Here we have 7 crystals of space group I-42m that contain tellurium, and for each one the table lists the minimum optical phonon frequency and lattice parameter a, which we calculated with r2SCAN in the unnamed plane-wave code.

| crystal | min. optical phonon at Γ (cm⁻¹) | a (Å) |
|---|---|---|
| CdCu2GeTe4 | 44 | 6.182 |
| Li2CdSiTe4 | 43 | 6.223 |
| Zn2GaAgTe4 | 43 | 6.232 |
| GaAgHg2Te4 | 22 | 6.462 |
| AlAgHg2Te4 | 23 | 6.472 |
| InAgHg2Te4 | 23 | 6.545 |
| TlAgHg2Te4 | 21 | 6.565 |

There's a tendency here in the other direction. Where the minimum optical phonon frequency is higher, the lattice parameter a is usually smaller. Not every crystal fits, though. InAgHg2Te4 has a minimum optical phonon frequency of 23 cm⁻¹ against 22 cm⁻¹ for GaAgHg2Te4, but its lattice parameter a, at 6.545 Å, is larger than the 6.462 Å of GaAgHg2Te4. Take the 4 crystals that contain mercury. Their mean minimum optical phonon frequency is 22 cm⁻¹. For the remaining crystals it's 43 cm⁻¹. Among these crystals, CdCu2GeTe4 has the highest minimum optical phonon frequency, 44 cm⁻¹, while TlAgHg2Te4 has the lowest, 21 cm⁻¹. If we go down the group in the series AlAgHg2Te4 23 cm⁻¹, GaAgHg2Te4 22 cm⁻¹, InAgHg2Te4 23 cm⁻¹, TlAgHg2Te4 21 cm⁻¹, the minimum optical phonon frequency changes direction along the way. These calculations do not settle whether the crystals can be made. Some of them have only ever existed on paper.